The following table gathers calculated mean nearest-neighbour distance and density for 17 crystals of space group R3m. The calculations were performed in UPET at the PET-MAD-S 1.6 level. The mean atomic mass is not a result of the calculations but follows directly from the chemical formula.

```json
[
  {"crystal": "Hf3TiCN3", "mean nearest-neighbour distance (Å)": 2.2267, "mean atomic mass (u)": 79.7, "density (g/cm³)": 11.657},
  {"crystal": "Ti2Ta2NbC5", "mean nearest-neighbour distance (Å)": 2.2016, "mean atomic mass (u)": 61.1, "density (g/cm³)": 9.399},
  {"crystal": "Hg2TeSe", "mean nearest-neighbour distance (Å)": 2.7256, "mean atomic mass (u)": 151.9, "density (g/cm³)": 7.725},
  {"crystal": "AgTe3", "mean nearest-neighbour distance (Å)": 2.9747, "mean atomic mass (u)": 122.7, "density (g/cm³)": 7.204},
  {"crystal": "InAgSeS", "mean nearest-neighbour distance (Å)": 2.7258, "mean atomic mass (u)": 83.4, "density (g/cm³)": 6.539},
  {"crystal": "AgBiTe2", "mean nearest-neighbour distance (Å)": 2.8880, "mean atomic mass (u)": 143.0, "density (g/cm³)": 6.325},
  {"crystal": "BaHfSiCl", "mean nearest-neighbour distance (Å)": 2.8669, "mean atomic mass (u)": 94.8, "density (g/cm³)": 5.913},
  {"crystal": "AlGaBiSb", "mean nearest-neighbour distance (Å)": 2.6959, "mean atomic mass (u)": 106.9, "density (g/cm³)": 5.776},
  {"crystal": "ZnSiBiP", "mean nearest-neighbour distance (Å)": 2.4337, "mean atomic mass (u)": 83.4, "density (g/cm³)": 5.659},
  {"crystal": "Cu3AsSe3S", "mean nearest-neighbour distance (Å)": 2.3168, "mean atomic mass (u)": 66.8, "density (g/cm³)": 5.388},
  {"crystal": "ScAlSb2O6", "mean nearest-neighbour distance (Å)": 1.9594, "mean atomic mass (u)": 41.1, "density (g/cm³)": 5.272},
  {"crystal": "ScInN2", "mean nearest-neighbour distance (Å)": 2.1195, "mean atomic mass (u)": 46.9, "density (g/cm³)": 5.168},
  {"crystal": "Ga2In3As3P2", "mean nearest-neighbour distance (Å)": 2.4842, "mean atomic mass (u)": 77.1, "density (g/cm³)": 5.105},
  {"crystal": "Zn2TeS", "mean nearest-neighbour distance (Å)": 2.4177, "mean atomic mass (u)": 72.6, "density (g/cm³)": 5.039},
  {"crystal": "SiGe", "mean nearest-neighbour distance (Å)": 2.3842, "mean atomic mass (u)": 50.4, "density (g/cm³)": 3.908},
  {"crystal": "KLiIBr", "mean nearest-neighbour distance (Å)": 3.0179, "mean atomic mass (u)": 63.2, "density (g/cm³)": 3.381},
  {"crystal": "LiCNO", "mean nearest-neighbour distance (Å)": 1.4299, "mean atomic mass (u)": 12.2, "density (g/cm³)": 1.885}
]
```

Of the crystals in the table, KLiIBr has the largest mean nearest-neighbour distance, at 3.0179 Å, and LiCNO the smallest, at 1.4299 Å. On the whole, crystals with a larger mean nearest-neighbour distance also have a higher mean atomic mass, though the tendency is not without exceptions.

Compare KLiIBr with AlGaBiSb. With 3.0179 Å against 2.6959 Å, KLiIBr has a larger mean nearest-neighbour distance, yet its mean atomic mass of 63.2 u is lower than the 106.9 u of AlGaBiSb. A similar mean nearest-neighbour distance does not guarantee a similar mean atomic mass: Hg2TeSe (2.7256 Å) and InAgSeS (2.7258 Å) have mean atomic masses of 151.9 u and 83.4 u respectively.

Not all of these crystals need be obtainable in practice, and calculations of this sort cannot settle the matter. Some exist only on paper.